## Table of effective electron mass and band gap for crystals that contain silver

The table lists the effective electron mass and band gap of 12 crystals that contain silver, calculated with PBEsol in VASP 6.6.1. Mean atomic masses follow directly from the formulas and are not calculation results.

```json
[
  {"crystal": "ZnAg2SiTe4", "structure": "I-4", "electron mass (mₑ)": 0.07, "band gap (eV)": 0.59, "mean atomic mass (u)": 102.5},
  {"crystal": "MgAg2GeS4", "structure": "Aem2", "electron mass (mₑ)": 0.16, "band gap (eV)": 0.74, "mean atomic mass (u)": 55.1},
  {"crystal": "SrAgHS", "structure": "P4/nmm", "electron mass (mₑ)": 0.25, "band gap (eV)": 1.33, "mean atomic mass (u)": 57.1},
  {"crystal": "Cs2InAgCl6", "structure": "Fm-3m", "electron mass (mₑ)": 0.26, "band gap (eV)": 0.79, "mean atomic mass (u)": 70.1},
  {"crystal": "Ag6HS2Cl", "structure": "C2", "electron mass (mₑ)": 0.31, "band gap (eV)": 0.91, "mean atomic mass (u)": 74.8},
  {"crystal": "LiAgS", "structure": "Pnma", "electron mass (mₑ)": 0.35, "band gap (eV)": 1.65, "mean atomic mass (u)": 49.0},
  {"crystal": "CuAgC4N6", "structure": "Amm2", "electron mass (mₑ)": 0.38, "band gap (eV)": 2.24, "mean atomic mass (u)": 25.3},
  {"crystal": "Na2Al3AgO6", "structure": "C2/c", "electron mass (mₑ)": 0.40, "band gap (eV)": 2.07, "mean atomic mass (u)": 27.6},
  {"crystal": "Ag2PtCl6", "structure": "Fm-3m", "electron mass (mₑ)": 0.48, "band gap (eV)": 1.26, "mean atomic mass (u)": 69.3},
  {"crystal": "Ba2LaAg5S6", "structure": "C2/m", "electron mass (mₑ)": 0.54, "band gap (eV)": 1.21, "mean atomic mass (u)": 81.8},
  {"crystal": "Li7AgO4", "structure": "Cm", "electron mass (mₑ)": 0.63, "band gap (eV)": 2.09, "mean atomic mass (u)": 18.4},
  {"crystal": "V2AgHO6", "structure": "R3", "electron mass (mₑ)": 1.67, "band gap (eV)": 1.01, "mean atomic mass (u)": 30.7}
]
```

A higher mean atomic mass mostly goes with a smaller band gap, though not in every case. Ba2LaAg5S6 runs against this trend: its mean atomic mass is higher than that of MgAg2GeS4 (81.8 u against 55.1 u), yet its band gap is larger (1.21 eV against 0.74 eV). The largest band gap in the table belongs to CuAgC4N6 (2.24 eV), the smallest band gap to ZnAg2SiTe4 (0.59 eV).